This table lists the mean nearest-neighbour distance, density and Fermi velocity of 11 crystals of two elements, calculated with rev-vdW-DF2 in Quantum ESPRESSO. The mean atomic mass isn't a calculated result. It follows directly from the formula.

\begin{tabular}{lrrrrr}
\hline
crystal & structure & mean nearest-neighbour distance (Å) & mean atomic mass (u) & density (g/cm³) & mean Fermi velocity (×10⁵ m/s) \\
\hline
HgF & wurtzite & 2.43 & 109.8 & 10.3 & 6.668 \\
GaNi & CsCl type & 2.51 & 64.2 & 8.8 & 6.935 \\
HgI & zinc blende & 3.12 & 163.7 & 5.8 & 3.593 \\
PdSe2 & CdI2 type & 2.54 & 88.1 & 7.3 & 5.639 \\
TiS2 & R-3m & 2.42 & 37.3 & 3.0 & 2.900 \\
WAs2 & I4/mmm & 2.68 & 111.2 & 10.0 & 5.102 \\
WGe2 & I4/mmm & 2.69 & 109.7 & 12.0 & 4.669 \\
YCl & zinc blende & 2.67 & 62.2 & 3.5 & 2.230 \\
HgF & zinc blende & 2.43 & 109.8 & 8.3 & 5.827 \\
GaTe & zinc blende & 2.85 & 98.7 & 4.6 & 4.087 \\
RuSe2 & CdI2 type & 2.49 & 86.3 & 7.4 & 2.691 \\
\hline
\end{tabular}

In most cases, the crystals with a higher density also show a higher Fermi velocity. Not every pair fits. The density of WGe2 is higher than that of GaNi (12.0 g/cm³ against 8.8 g/cm³), and still the Fermi velocity of WGe2 is lower (4.669 ×10⁵ m/s against 6.935 ×10⁵ m/s). At 6.935 ×10⁵ m/s, the Fermi velocity of GaNi is the highest Fermi velocity here. The lowest Fermi velocity is that of YCl, at 2.230 ×10⁵ m/s.